For 20 crystals that contain cerium, the table gives the formation energy, mean nearest-neighbour distance and density. The values come from calculations with r2SCAN, carried out in VASP.

```
crystal                    formation energy (eV/atom)  mean nearest-neighbour distance (Å)  density (g/cm³)
CeZnCuO4 (I4mm)                                −2.063                                2.034              6.6
La2CeIr9 (R3m)                                 −0.621                                2.754             16.2
LaCeCd3Pb3 (P-4m2)                             −0.422                                3.347              9.5
CeO2 (fluorite)                                −3.778                                2.354              7.1
Ce2ZrO6 (P-3m1)                                −3.740                                2.255              6.9
CeIr3 (R-3m)                                   −0.668                                2.749             16.7
Ce2CuO4 (I4/mmm)                               −3.012                                2.194              7.3
Ce2GaSb4As (I4mm)                              −0.589                                3.129              7.7
CeCdCuO4 (I4mm)                                −2.041                                2.119              7.2
CeIr5 (P6/mmm)                                 −0.391                                2.708             17.5
CeCuPbO4 (I4mm)                                −2.107                                2.164              7.8
CeCu2Si2 (I4/mmm)                              −0.587                                2.522              6.7
CeGaO3 (cubic perovskite)                      −2.893                                2.093              7.4
Ce3ZrO8 (P4/mmm)                               −3.737                                2.304              6.9
CeN (rock salt)                                −1.731                                2.519              8.0
CePdSn (half-Heusler)                          −0.845                                2.896              8.1
CeCu2BiSe2O2 (P4mm)                            −1.433                                2.407              7.9
CeZr3 (Cu3Au type)                              0.133                                3.254              7.0
Ce3HfO8 (P4/mmm)                               −3.747                                2.295              7.9
LaCe2Ir9 (R3m)                                 −0.640                                2.755             16.4
```

Among these crystals, CeZr3 reaches the highest formation energy. The crystal with the lowest formation energy is CeO2. The formation energy and the mean nearest-neighbour distance mostly rise together in this table.

The tendency does not hold for CeZnCuO4 and CeO2. Although the formation energy is higher for CeZnCuO4, at −2.063 eV/atom compared with −3.778 eV/atom, its mean nearest-neighbour distance of 2.034 Å is smaller than the 2.354 Å of CeO2. For the 10 crystals that contain oxygen, the mean formation energy is −2.855 eV/atom. It is −0.636 eV/atom for all other crystals. Such calculations cannot establish that all of these crystals can be made. Some of them have only been described on paper.